Poisson's ratio, mean nearest-neighbour distance and Young's modulus of crystals that contain carbon

The table below lists the Poisson's ratio, mean nearest-neighbour distance and Young's modulus of 16 crystals that contain carbon. All values were calculated with PET-OMat-S in UPET.

| crystal | structure | Poisson's ratio | mean nearest-neighbour distance (Å) | Young's modulus (GPa) |
|---|---|---|---|---|
| CrC | rock salt | 0.24 | 2.03 | 442.9 |
| Ta5WC2N4 | Cm | 0.26 | 2.09 | 437.9 |
| SiC | P6_3mc | 0.16 | 1.89 | 430.6 |
| Ta4CrC5 | R-3m | 0.24 | 2.19 | 430.6 |
| Ti5VC6 | C2/m | 0.22 | 2.14 | 428.5 |
| ScWC2 | P6_3/mmc | 0.22 | 2.21 | 383.6 |
| ZrTi2CrC4 | C2/m | 0.24 | 2.14 | 360.2 |
| HfCrC2 | P4/mmm | 0.25 | 2.20 | 347.8 |
| TiTaCN | Pmm2 | 0.27 | 2.20 | 340.1 |
| TiCrCN | Pmmm | 0.24 | 2.09 | 322.5 |
| Zr8Al4CN3 | P-3m1 | 0.23 | 2.46 | 202.7 |
| AlMoC2 | P-6m2 | 0.34 | 2.02 | 200.8 |
| CaZrC4 | C2/m | 0.31 | 1.66 | 116.7 |
| Tl4C3 | R-3m | 0.30 | 2.35 | 73.4 |
| CaCN2 | R-3m | 0.35 | 1.55 | 60.9 |
| CaAs2C | R-3m | 0.42 | 2.10 | 13.3 |

The highest Young's modulus in the table was found for CrC, at 442.9 GPa, while the lowest Young's modulus was that of CaAs2C, at 13.3 GPa. Crystals with a higher Poisson's ratio tended to have a lower Young's modulus.

Ta5WC2N4 and Zr8Al4CN3 went against this. With 0.26, Ta5WC2N4 had a higher Poisson's ratio than Zr8Al4CN3, which had 0.23. Even so, the Young's modulus of Ta5WC2N4, 437.9 GPa, was higher than that of Zr8Al4CN3, 202.7 GPa. Splitting the table into the 3 crystals that contain calcium and the rest gave a mean Young's modulus of 63.6 GPa for the first group and 338.6 GPa for the second.